# Computed distance to the site's neighbours and change in volume per atom across point defects in crystals that contain zinc

This page gives calculated distance to the site's neighbours and change in volume per atom for 11 point defects in crystals that contain zinc. The calculations were done in SevenNet at the SevenNet-l3i5 level.

```json
[
  {"crystal": "Zn3Al2S6", "crystal structure": "R3", "defect": "Ga-doped, cell of 33 atoms", "mean distance to neighbours (Å)": 2.337, "change in volume (%)": 0.32},
  {"crystal": "Zn", "crystal structure": "hcp", "defect": "2.78% Cd", "mean distance to neighbours (Å)": 2.894, "change in volume (%)": 1.68},
  {"crystal": "MgZnO2", "crystal structure": "P3m1", "defect": "4.17% N", "mean distance to neighbours (Å)": 1.998, "change in volume (%)": 0.11},
  {"crystal": "ZnSe", "crystal structure": "wurtzite", "defect": "N-doped, cell of 36 atoms", "mean distance to neighbours (Å)": 1.962, "change in volume (%)": -2.90},
  {"crystal": "MnZnS2", "crystal structure": "P3m1", "defect": "25% Cu", "mean distance to neighbours (Å)": 2.321, "change in volume (%)": -3.86},
  {"crystal": "ZnCdSeS", "crystal structure": "P3m1", "defect": "25% In", "mean distance to neighbours (Å)": 2.611, "change in volume (%)": 4.47},
  {"crystal": "ZnCdSn2O6", "crystal structure": "R3", "defect": "In-doped, cell of 40 atoms", "mean distance to neighbours (Å)": 2.206, "change in volume (%)": 0.50},
  {"crystal": "Zn4SO3", "crystal structure": "P-43m", "defect": "N-doped, cell of 32 atoms", "mean distance to neighbours (Å)": 1.960, "change in volume (%)": -0.06},
  {"crystal": "Zn3HgS4", "crystal structure": "P3m1", "defect": "5.56% Au", "mean distance to neighbours (Å)": 2.520, "change in volume (%)": 0.73},
  {"crystal": "ZnWO4", "crystal structure": "P2/c", "defect": "Se-doped, cell of 24 atoms", "mean distance to neighbours (Å)": 2.392, "change in volume (%)": 35.43},
  {"crystal": "ScZnGaO4", "crystal structure": "R3m", "defect": "N-doped, cell of 28 atoms", "mean distance to neighbours (Å)": 2.102, "change in volume (%)": 0.52}
]
```

In terms of change in volume per atom, MnZnS2 with 25% Cu sits at the low end with −3.86 % and Se-doped ZnWO4 at the high end with 35.43 %. On the whole, the change in volume per atom and the distance to the site's neighbours go up together: a larger change in volume per atom tends to come with a larger distance to the site's neighbours.

MgZnO2 with 4.17% N and MnZnS2 with 25% Cu go the other way. Although the change in volume per atom of MgZnO2 with 4.17% N (0.11 %) is larger than that of MnZnS2 with 25% Cu (−3.86 %), the distance to the site's neighbours of MgZnO2 with 4.17% N (1.998 Å) is smaller than that of MnZnS2 with 25% Cu (2.321 Å). Se-doped ZnWO4 and Zn with 2.78% Cd are a further case. With a change in volume per atom of 35.43 % against 1.68 %, Se-doped ZnWO4 has the larger change in volume per atom, and still its distance to the site's neighbours is smaller: 2.392 Å for Se-doped ZnWO4, 2.894 Å for Zn with 2.78% Cd.